6 point defects in crystals that contain carbon with their substitution energy, maximum gap near the Fermi level, distance to the site's neighbours and change in volume per atom, calculated with PBE in VASP.

```
crystal  crystal structure                                                               defect  substitution energy (eV)  max. gap near the Fermi level (eV)  mean distance to neighbours (Å)  change in volume (%)
KAuC2N2                R-3                                           Na-doped, cell of 36 atoms                       0.4                                 2.7                             2.63                  −4.2
SiC                 P6_3mc  P-doped, +1.2% biaxial strain in the (0001) plane, cell of 32 atoms                       2.0                                 1.8                             1.86                  −0.5
ZrSiC2                P3m1                                           La-doped, cell of 32 atoms                       2.6                                 0.5                             2.36                   2.3
LiC                   Immm   B-doped, −1.5% biaxial strain in the (100) plane, cell of 32 atoms                       2.6                                 1.8                             1.37                   0.4
TiSiC2                P3m1                                           Bi-doped, cell of 48 atoms                       3.6                                 0.8                             2.29                   2.7
C                  diamond                                            P-doped, cell of 54 atoms                       6.3                                 3.7                             1.71                   2.8
```

P-doped C has the highest substitution energy (6.3 eV), and Na-doped KAuC2N2 has the lowest substitution energy (0.4 eV). On the whole, the higher the substitution energy, the larger the change in volume per atom.